Listed below are 16 crystals of two elements together with their maximum zone-centre phonon frequency without LO shift, density and minimum optical phonon frequency, each obtained from a PBEsol calculation in Quantum ESPRESSO 7.5.

| crystal | structure | max. phonon at Γ, no LO shift (cm⁻¹) | density (g/cm³) | min. optical phonon at Γ (cm⁻¹) |
|---|---|---|---|---|
| B4C3 | R-3m | 1204.92 | 3.0 | 86.1 |
| BaH2 | P6_3/mmc | 955.60 | 4.8 | 80.3 |
| SiC | P-6m2 | 891.76 | 3.1 | 161.6 |
| Al2O3 | C2/m | 821.28 | 3.6 | 185.5 |
| SrSi2 | P4_132 | 418.93 | 3.5 | 61.5 |
| TiAl3 | Cmmm | 363.53 | 3.4 | 95.2 |
| InS | I4/mcm | 331.74 | 5.1 | −43.9 |
| InS | Pnnm | 319.19 | 5.3 | 40.5 |
| LiIn | Fd-3m | 282.50 | 5.2 | 132.5 |
| CoNi | P4/mmm | 281.09 | 9.4 | 204.1 |
| NbMo3 | Cu3Au type | 250.13 | 9.8 | 118.8 |
| Cs2Se3 | Cmc2_1 | 241.75 | 4.7 | 23.8 |
| NbRu3 | Cu3Au type | 209.85 | 11.5 | 143.6 |
| GaPt3 | Cu3Au type | 199.57 | 18.5 | 95.2 |
| FePt3 | Cu3Au type | 195.42 | 18.6 | 110.5 |
| CaHg5 | P6/mmm | 157.27 | 11.4 | −39.0 |

Taken as a whole, the table suggests that a lower maximum zone-centre phonon frequency without LO shift usually accompanies a higher density. BaH2 and TiAl3 illustrate an exception: the density of BaH2 (4.8 g/cm³) is higher than that of TiAl3 (3.4 g/cm³), but the maximum zone-centre phonon frequency without LO shift of BaH2 (955.60 cm⁻¹) is higher than that of TiAl3 (363.53 cm⁻¹). At 18.6 g/cm³, the density of FePt3 exceeds that of every other entry, and at 3.0 g/cm³, the density of B4C3 is below all the rest. Negative frequencies in the table denote imaginary modes. Where one appears, the structure is not stable in the form given.